Ionisation energy, minimum direct gap and electron affinity in films with (110) faces from calculations

I calculated the ionisation energy, minimum direct gap and electron affinity of 9 films with (110) faces with HSE06. The program used was Quantum ESPRESSO 7.5. The results are collected in the table. A relaxation with PBE was done first. The calculations here use the resulting structures.

```
crystal       crystal structure                     film  ionisation energy (eV)  minimum direct gap (eV)  electron affinity (eV)
Si(110)                    Ia-3         14.1 Å, H-capped                     4.6                      0.4                    4.16
ScN(110)              rock salt                    9.6 Å                     3.9                      1.8                    2.50
BP(110)             zinc blende                    9.6 Å                     6.1                      2.3                    4.85
AlP(110)            zinc blende                   15.6 Å                     6.3                      2.4                    4.26
CsRb2I3(110)                  –  10 Å, Rb at the surface                     5.7                      3.9                    1.80
LiH(110)              rock salt                    5.7 Å                     5.2                      4.4                    0.88
Rb2KCl3(110)                  –   8 Å, Rb at the surface                     6.2                      5.2                    0.93
KCl(110)                      –    8 Å, K at the surface                     6.4                      5.3                    1.12
KBH4(110)                 F-43m                    9.4 Å                     7.4                      6.4                    0.98
```

BP(110) has an electron affinity of 4.85 eV. This is the largest electron affinity in the table. LiH(110) has the smallest electron affinity, at 0.88 eV. When the minimum direct gap is larger, the electron affinity is usually smaller.

The trend does not hold for BP(110) and Si(110). BP(110) has a minimum direct gap of 2.3 eV, while Si(110) has 0.4 eV. However, BP(110) has an electron affinity of 4.85 eV, which is larger than the 4.16 eV of Si(110). Likewise, AlP(110) and ScN(110) go against the tendency. The minimum direct gap is larger for AlP(110) (2.4 eV) than for ScN(110) (1.8 eV). The electron affinity of AlP(110) (4.26 eV) is nevertheless larger than that of ScN(110) (2.50 eV). A mean electron affinity of 1.01 eV is found for the 3 crystals that contain potassium. The remaining crystals give a mean of 3.07 eV.